# Table of crystals of space group R3m with density and volume per atom

Below are 11 crystals of space group R3m with their density and volume per atom. All values are calculated: CHGNet 0.3.0, run in the chgnet package.

<table>
<tr><th>crystal</th><th>density (g/cm³)</th><th>volume per atom (Å³)</th></tr>
<tr><td>GeSnTeS</td><td>5.49</td><td>26.53</td></tr>
<tr><td>MgCd2CuO4</td><td>5.38</td><td>14.53</td></tr>
<tr><td>GaInAs2</td><td>5.21</td><td>26.63</td></tr>
<tr><td>ZrTiPb2O6</td><td>7.66</td><td>14.09</td></tr>
<tr><td>GaAlSb2</td><td>4.73</td><td>29.88</td></tr>
<tr><td>NbSi6C7</td><td>3.73</td><td>10.98</td></tr>
<tr><td>MgGaInO4</td><td>5.33</td><td>12.14</td></tr>
<tr><td>In2SbP</td><td>5.17</td><td>30.68</td></tr>
<tr><td>Si6Ge</td><td>2.74</td><td>20.86</td></tr>
<tr><td>ZnCdO2</td><td>5.94</td><td>14.66</td></tr>
<tr><td>GaAlP2</td><td>3.15</td><td>20.90</td></tr>
</table>

The density is highest for ZrTiPb2O6, with 7.66 g/cm³, and lowest for Si6Ge, with 2.74 g/cm³. I find no clear relation between the volume per atom and the density in this table.

Mean atomic mass in u, divided by volume per atom in Å³, and multiplied by 1.6605, gives the density in g/cm³. Mean density: 6.08 g/cm³ for the 4 crystals that contain oxygen, 4.32 g/cm³ for the rest.